**Crystals that contain iridium and their mean nearest-neighbour distance, formation energy and density of states near the Fermi level**

For 7 crystals that contain iridium, the mean nearest-neighbour distance, formation energy and density of states near the Fermi level were obtained from rSCAN calculations carried out with VASP, and the results are collected in the following table.

| crystal | structure | mean nearest-neighbour distance (Å) | formation energy (eV/atom) | DOS within 0.2 eV of the Fermi level (states/eV per atom) |
|---|---|---|---|---|
| IrMo | R-3m | 2.746 | −0.1217 | 0.77 |
| IrMo | WC type | 2.742 | −0.2097 | 0.76 |
| CuPtIrRu | P4mm | 2.639 | −0.0487 | 0.64 |
| PdIrGe | P4/nmm | 2.418 | −0.2594 | 0.62 |
| IrMoGe2 | P2_1 | 2.472 | −0.1506 | 0.61 |
| LiAl2Ir | Heusler | 2.597 | −0.8109 | 0.37 |
| PdIrGe2 | Pmc2_1 | 2.472 | −0.4220 | 0.17 |

As a rule, those crystals whose density of states near the Fermi level is higher also have a mean nearest-neighbour distance that is larger. An exception is PdIrGe compared with LiAl2Ir. Its density of states near the Fermi level is higher: 0.62 states/eV per atom versus 0.37 states/eV per atom. Its mean nearest-neighbour distance is smaller: 2.418 Å versus 2.597 Å.